Crystals of three elements: density, mean nearest-neighbour distance and formation energy

The values in the table are computed ones: the density, mean nearest-neighbour distance and formation energy of 15 crystals of three elements, from HSE06 runs in the unnamed code. We list the mean atomic mass as well, but it is fixed by the formula and not computed in these runs.

```
crystal,structure,density (g/cm³),mean nearest-neighbour distance (Å),formation energy (eV/atom),mean atomic mass (u)
TaNbW2,Heusler,15.987,2.79,-0.0667,160.38
Co2NiPt5,I4/mmm,16.789,2.71,-0.4277,143.99
CoRu5Sn6,C2/m,9.152,2.66,-0.1932,106.38
Pb4Se3S5,Cm,6.165,2.70,0.0167,102.17
InAgSe2,R-3m,6.964,2.80,-0.4388,95.16
Ti2TaGe6,C222,8.378,2.65,-0.3918,79.16
Ir3SnO8,Immm,10.486,1.97,-0.9269,68.61
AlGa4Co5,P4/mmm,8.774,2.45,-0.1447,60.05
ZrNiSi2,Pmn2_1,6.033,2.44,-0.6902,51.52
Ag2SeO4,Fddd,5.547,1.85,-0.4867,51.24
AlAgS2,I-42d,3.860,2.34,-0.9093,49.74
LaNbO4,C2/c,5.872,1.96,-3.2722,49.30
Al2NiCu,Heusler,5.903,2.52,-0.4870,44.05
Ni3PdSi8,Pm-3m,5.105,2.36,-0.3032,42.26
Ti3C2N,I4/mmm,5.166,2.13,-1.3362,30.27
```

Co2NiPt5 has the highest density in the table, at 16.789 g/cm³, and AlAgS2 has the lowest density, at 3.860 g/cm³. There is a tendency in the table: a higher density mostly comes with a higher mean atomic mass.

An example that breaks the trend is Ir3SnO8, which has a higher density than Pb4Se3S5 (10.486 g/cm³ and 6.165 g/cm³) but a mean atomic mass that is lower (68.61 u and 102.17 u). Density is the mean atomic mass divided by the volume per atom. The heavier atoms of Pb4Se3S5 are spread over 27.52 Å³ each, against 10.87 Å³ for Ir3SnO8, so Pb4Se3S5 ends up less dense. If we split the table into the 3 crystals that contain cobalt and the rest, the mean density comes out at 11.572 g/cm³ and 7.122 g/cm³ respectively.